Density of states near the Fermi level, formation energy and volume per atom of crystals of space group P4mm

Below are the density of states near the Fermi level, formation energy and volume per atom of 8 crystals of space group P4mm. They were calculated with rev-vdW-DF2. The program was VASP. Mean atomic mass comes directly from the formula. The calculations do not produce it.

```
crystal	DOS within 0.2 eV of the Fermi level (states/eV per atom)	formation energy (eV/atom)	mean atomic mass (u)	volume per atom (Å³)
In2BiAs	0.298	0.026	128.4	27.468
AlInPBr	0.376	-0.271	63.2	25.904
Cd3SnTeSe3	0.193	-0.424	102.6	25.463
CuSnS2	0.359	-0.290	61.6	20.164
CuSn3O4	0.215	-1.213	60.5	16.744
Au2Rh2CS	0.398	0.657	107.3	15.896
Al2CuAg	0.349	-0.033	56.3	15.293
MgCdCu2O4	0.287	-1.100	41.0	13.291
```

Among these crystals, the density of states near the Fermi level is highest for Au2Rh2CS (0.398 states/eV per atom). It is lowest for Cd3SnTeSe3 (0.193 states/eV per atom). Where the formation energy is higher, the density of states near the Fermi level is usually higher too.

In2BiAs and AlInPBr go against this tendency. The formation energy of In2BiAs is higher, at 0.026 eV/atom against −0.271 eV/atom. Yet its density of states near the Fermi level is lower, at 0.298 states/eV per atom against 0.376 states/eV per atom. The mean density of states near the Fermi level is 0.256 states/eV per atom for the 3 crystals that contain tin. It is 0.342 states/eV per atom for all other crystals.